**Calculated mean nearest-neighbour distance and band gap for films that contain yttrium**

Let's look at 8 films that contain yttrium. We use the unnamed code with r2SCAN+rVV10 to calculate their mean nearest-neighbour distance and band gap, and the table sums them up.

| crystal | crystal structure | film | mean nearest-neighbour distance (Å) | band gap (eV) |
|---|---|---|---|---|
| YPtSb(110) | half-Heusler | 9.2 Å | 2.749 | 0.000 |
| YRh2Ge2(100) | I4/mmm | 4.1 Å | 2.471 | 0.000 |
| YP5(001) | P2_1/m | 5.2 Å | 2.243 | 0.000 |
| Y2O3(0001) | R-3c | 10.1 Å | 2.165 | 2.877 |
| Ba2YNbO6(110) | Fm-3m | 9.0 Å | 2.149 | 2.624 |
| Y2ZnNiO6(11-20) | R-3 | 10.9 Å | 1.939 | 0.871 |
| Y2Si2O7(110) | C2/m | 16.1 Å | 1.733 | 4.804 |
| YPO4(110) | I4_1/amd | 7.3 Å | 1.665 | 5.243 |

The mean nearest-neighbour distance runs from 1.665 Å for YPO4(110) up to 2.749 Å for YPtSb(110). When the band gap goes up, the mean nearest-neighbour distance mostly goes down. Not every pair follows it. Y2O3(0001) has a band gap of 2.877 eV and Y2ZnNiO6(11-20) one of 0.871 eV, but the mean nearest-neighbour distance of Y2O3(0001) is 2.165 Å, which is larger than the 1.939 Å of Y2ZnNiO6(11-20).